# Calculated band gaps for crystals of three elements

This table collects 14 crystals of three elements. Their band gaps were calculated with CP2K at the PBE+D4 level. Before these calculations, the crystal structures had been relaxed with LDA. Keep in mind that the mean atomic mass comes from the chemical formula, not from the calculations.

| crystal | structure | mean atomic mass (u) | band gap (eV) |
|---|---|---|---|
| MgZn2O3 | Cm | 33.8 | 1.51 |
| BaCO3 | P6_3/mmc | 39.5 | 3.81 |
| BaCO3 | C2/m | 39.5 | 4.50 |
| BaCO3 | R32 | 39.5 | 4.48 |
| BaCO3 | Pnma | 39.5 | 4.45 |
| Al2AsP | P3m1 | 40.0 | 1.73 |
| Na2BrCl | R-3m | 40.3 | 4.53 |
| Al2Ga3P5 | Cm | 41.8 | 1.59 |
| GaInN2 | Pmc2_1 | 53.1 | 0.63 |
| GaInN2 | P3m1 | 53.1 | 0.45 |
| GaInN2 | Cm | 53.1 | 0.64 |
| GaInN2 | Pmn2_1 | 53.1 | 0.57 |
| LaMg2Cu9 | P6_3/mmc | 63.3 | 0.00 |
| Al5InSb6 | P31m | 81.7 | 0.92 |

The band gap spans from 0.00 eV for LaMg2Cu9 up to 4.53 eV for Na2BrCl. Looking at band gap and mean atomic mass side by side, most crystals with a larger band gap show a lower mean atomic mass. The trend does not hold for Na2BrCl and MgZn2O3. Na2BrCl has a larger band gap than MgZn2O3 (4.53 eV and 1.51 eV). Its mean atomic mass of 40.3 u is still higher than the 33.8 u of MgZn2O3. Averaged over the 4 crystals that contain carbon, the band gap is 4.31 eV. For the remaining crystals it is 1.26 eV. Band gaps calculated with PBE+D4 are usually smaller than measured ones.